# Calculated elastic constant C12 and shear modulus across crystals that contain boron

Here we compare 13 crystals that contain boron by their elastic constant C12 and shear modulus. Every value comes from a PET-OMat-S calculation in UPET.

```
crystal,structure,C12 (GPa),shear modulus (GPa)
Ir5B4,P6_3/mmc,275.14,102.6
CaTiB4C4,P4/m,242.29,100.4
LaCeB8C4,I4/mmm,227.75,93.7
AlGa2BN4,R3m,211.13,72.6
BN,wurtzite,143.58,376.2
Li3Nb2Ir3B,R3m,119.27,51.8
KBO2,Fd-3m,102.78,98.8
Li3Ti2Ir3B,R3m,101.96,56.6
InBSbN,P3m1,58.40,40.3
YAg3B,Pm-3m,53.88,31.1
GaIn2B2P5,R3m,42.93,40.0
InB6Sb7,R3m,39.84,18.4
Al2B3Sb5,R3m,29.34,36.4
```

Crystals with a higher shear modulus mostly have a higher elastic constant C12 as well. With a shear modulus of 376.2 GPa, BN outranks CaTiB4C4 at 100.4 GPa. Its elastic constant C12, however, comes out lower: 143.58 GPa for BN against 242.29 GPa for CaTiB4C4. No crystal here has a shear modulus above that of BN, 376.2 GPa, and none falls below that of InB6Sb7, 18.4 GPa.